Crystals that contain gallium, with calculated volume per atom, band gap and density

The table lists volume per atom, band gap and density for 8 crystals that contain gallium. All values were calculated with PBEsol+D3 in GPAW 26.7.0.

| crystal | volume per atom (Å³) | band gap (eV) | density (g/cm³) |
|---|---|---|---|
| Ga4AsN3 (P-43m) | 14.03 | 0.0 | 5.9 |
| Ga4AsPN2 (I-42m) | 16.07 | 0.0 | 5.3 |
| Ga4BiP3 (P-43m) | 22.61 | 0.0 | 5.3 |
| Ga4PN3 (P-43m) | 13.61 | 0.0 | 5.4 |
| Ga4SbP3 (P-43m) | 22.08 | 0.4 | 4.6 |
| GaAs (zinc blende) | 22.64 | 0.5 | 5.3 |
| Ga4AsP3 (P-43m) | 20.86 | 1.2 | 4.4 |
| GaAlN2 (Pmn2_1) | 11.06 | 2.6 | 4.7 |

For density, the top value is 5.9 g/cm³, for Ga4AsN3. The bottom value is 4.4 g/cm³, for Ga4AsP3. The density mostly runs against the band gap. A larger band gap tends to mean a lower density.

Compare GaAs with Ga4SbP3. GaAs has the larger band gap (0.5 eV against 0.4 eV), but its density is higher (5.3 g/cm³ against 4.6 g/cm³). Split the table by whether the crystals contain nitrogen. The 4 that do have a mean density of 5.3 g/cm³. The others average 4.9 g/cm³. For Ga4AsP3 4.4 g/cm³, Ga4SbP3 4.6 g/cm³, Ga4BiP3 5.3 g/cm³, only one element differs, going down its group. Each step raises the density.